### Crystals of space group Pmn2_1 that contain germanium: mean nearest-neighbour distance and lattice parameter b

Calculations with PBE, performed in SIESTA 5.4.2, provide the mean nearest-neighbour distance and lattice parameter b of the 10 crystals of space group Pmn2_1 that contain germanium gathered in the following table.

| crystal | mean nearest-neighbour distance (Å) | b (Å) |
|---|---|---|
| CoAgGe2 | 2.4668 | 6.784 |
| PdPtGe2 | 2.5271 | 5.857 |
| PdRuGe2 | 2.5042 | 5.842 |
| PdPtSiGe | 2.5116 | 5.806 |
| PdRuSiGe | 2.4699 | 5.772 |
| CoPdGe2 | 2.4226 | 5.669 |
| NiPtGe2 | 2.4624 | 5.622 |
| NiPtSiGe | 2.4022 | 5.562 |
| CoNiGe2 | 2.3517 | 5.432 |
| NiIrSiGe | 2.3915 | 5.382 |

Among these crystals, PdPtGe2 has the largest mean nearest-neighbour distance, at 2.5271 Å, while CoNiGe2 has the smallest, at 2.3517 Å. Crystals with a larger mean nearest-neighbour distance tend to have a larger lattice parameter b as well. Among the departures from this tendency is PdPtSiGe. Its mean nearest-neighbour distance of 2.5116 Å exceeds the 2.4668 Å of CoAgGe2, whereas its lattice parameter b (5.806 Å) is smaller than the 6.784 Å found for CoAgGe2.